The table lists the band gap, Young's modulus, elastic constant C44 and maximum zone-centre phonon frequency without LO shift of 11 crystals that contain magnesium, calculated with r2SCAN in the unnamed code.

| crystal | structure | band gap (eV) | Young's modulus (GPa) | C44 (GPa) | max. phonon at Γ, no LO shift (cm⁻¹) |
|---|---|---|---|---|---|
| MgSiO3 | R3c | 6.443 | 385 | 145.2 | 858.7 |
| MgSiO3 | R-3 | 7.098 | 333 | 108.8 | 797.1 |
| Sr2MgBiO6 | Fm-3m | 0.000 | 149 | 46.3 | 718.8 |
| MgTiO3 | R-3 | 4.061 | 243 | 85.8 | 717.0 |
| MgGeO3 | R-3 | 4.859 | 272 | 91.7 | 713.8 |
| MgIn2O4 | spinel | 2.599 | 170 | 78.2 | 595.9 |
| CaMgHf2P4 | P4/mmm | 0.000 | 166 | 54.9 | 415.3 |
| Mg6TeSe5 | P3m1 | 2.257 | 44 | 14.8 | 329.9 |
| Mg2Cd2TeSe3 | P3m1 | 1.495 | 41 | 13.1 | 310.6 |
| MgCd2Se2S | I-4m2 | 1.849 | 45 | 24.2 | 310.3 |
| YMg | CsCl type | 0.000 | 68 | 45.4 | 229.4 |

For the elastic constant C44, the extremes are MgSiO3 (R3c) at 145.2 GPa and Mg2Cd2TeSe3 at 13.1 GPa. If the table is sorted by Young's modulus, the elastic constant C44 column ends up sorted as well, in the same direction. For the 3 crystals that contain selenium, the elastic constant C44 averages 17.4 GPa. The other crystals average 82.0 GPa.